The table lists the distance to the site's neighbours and change in volume per atom of 10 point defects in crystals that contain nitrogen, calculated with r2SCAN in the unnamed plane-wave code.

\begin{tabular}{lrrrr}
\hline
crystal & crystal structure & defect & mean distance to neighbours (Å) & change in volume (\%) \\
\hline
NbN & WC type & Fe-doped, cell of 36 atoms & 2.269 & -0.79 \\
Zr3InN2 & P6\_3/mmc & O-doped, cell of 36 atoms & 2.344 & -0.07 \\
InN & zinc blende & 3.7\% Zr & 2.088 & 0.29 \\
Cr2N & P-31m & C-doped, cell of 27 atoms & 1.920 & 0.40 \\
Sc3InN4 & P4/mmm & C-doped, cell of 32 atoms & 2.289 & 0.72 \\
Ge3N4 & P6\_3/m & C-doped, cell of 42 atoms & 1.896 & 0.82 \\
AlGa3In4N8 & Cm & Pb-doped, cell of 32 atoms & 2.265 & 1.43 \\
Y3InN4 & I4/mmm & Pb-doped, cell of 32 atoms & 2.526 & 1.46 \\
TaN & WC type & Se-doped, cell of 36 atoms & 2.391 & 3.52 \\
GaAlN2 & R3m & 25\% Sn & 2.171 & 4.70 \\
\hline
\end{tabular}

The change in volume per atom shows no obvious dependence on the distance to the site's neighbours across the table. The distance to the site's neighbours of Fe-doped NbN, 2.269 Å, is close to that of Pb-doped AlGa3In4N8, 2.265 Å. Their change in volume per atom, however, is quite different, at −0.79 % and 1.43 %.